# Calculated mean nearest-neighbour distance and ionisation energy of single layers

The following table contains calculated mean nearest-neighbour distance and ionisation energy for 11 single layers. The calculations were done with PBEsol+D3 in SIESTA 5.4.2.

```
crystal	mean nearest-neighbour distance (Å)	ionisation energy (eV)
ZnGeBr6	2.5319	6.8
Bi2S3	2.7840	6.4
GaS	2.3402	6.2
SnSe2	2.7351	6.1
In3Se2S	2.5919	6.1
Sb2S3	2.7166	5.9
GaSe	2.4482	5.8
SiP	2.2776	5.7
ZnBi2Se4	2.7707	5.6
GaTe	2.5499	5.3
CuI	2.6058	4.5
```

I obtain the highest ionisation energy for ZnGeBr6, with 6.8 eV, and the lowest for CuI, with 4.5 eV. I could not identify a clear trend linking the ionisation energies to the mean nearest-neighbour distances in this set.